Results for point defects in crystals that contain arsenic: distance to the site's neighbours and change in volume per atom

This table collects our GFN1-xTB results for the distance to the site's neighbours and change in volume per atom of 12 point defects in crystals that contain arsenic. We run all calculations in tblite 0.8.0.

\begin{tabular}{lrrrr}
\hline
crystal & crystal structure & defect & mean distance to neighbours (Å) & change in volume (\%) \\
\hline
Al3Ga4SbAs6 & I-4m2 & 8.33\% C & 2.10 & -4.231 \\
InAs & zinc blende & 12.5\% Si & 2.33 & -3.035 \\
GaAs & Pa-3 & Si-doped, cell of 64 atoms & 2.39 & 0.091 \\
GaAl3As4 & P-43m & Zn-doped, cell of 32 atoms & 2.53 & 0.158 \\
Al3Ga2SbAs4 & R3m & Si-doped, cell of 40 atoms & 2.39 & 0.278 \\
In4As3P & P-42m & S-doped, +1.6\% biaxial strain in the (001) plane, cell of 32 atoms & 2.62 & 0.545 \\
Ga4As3P & P-43m & Ge-doped, cell of 32 atoms & 2.57 & 0.601 \\
AlIn4As3P2 & R3m & 25\% Cd & 2.65 & 0.824 \\
GaAlAs2 & P3m1 & Hg-doped, −0.8\% biaxial strain in the (0001) plane, cell of 36 atoms & 2.67 & 1.179 \\
AlGaAsP & Pmm2 & 12.5\% Se & 2.54 & 2.869 \\
Al2AsP & P-4m2 & 12.5\% Te & 2.63 & 3.317 \\
Al3AsP2 & C222 & 25\% Se & 2.53 & 6.394 \\
\hline
\end{tabular}

Hg-doped GaAlAs2 has the largest distance to the site's neighbours in the table, 2.67 Å, and Al3Ga4SbAs6 with 8.33% C has the smallest distance to the site's neighbours, 2.10 Å. Sorting the rows by distance to the site's neighbours shows that the change in volume per atom mostly grows along with it, so a larger distance to the site's neighbours tends to mean a larger change in volume per atom. The tendency does not hold for AlIn4As3P2 with 25% Cd and Al3AsP2 with 25% Se. Although AlIn4As3P2 with 25% Cd has the larger distance to the site's neighbours of the two, 2.65 Å against 2.53 Å, its change in volume per atom of 0.824 % is smaller than the 6.394 % of Al3AsP2 with 25% Se. Among the crystals that contain phosphorus, 6 in all, the mean distance to the site's neighbours is 2.59 Å. For the rest it is 2.40 Å.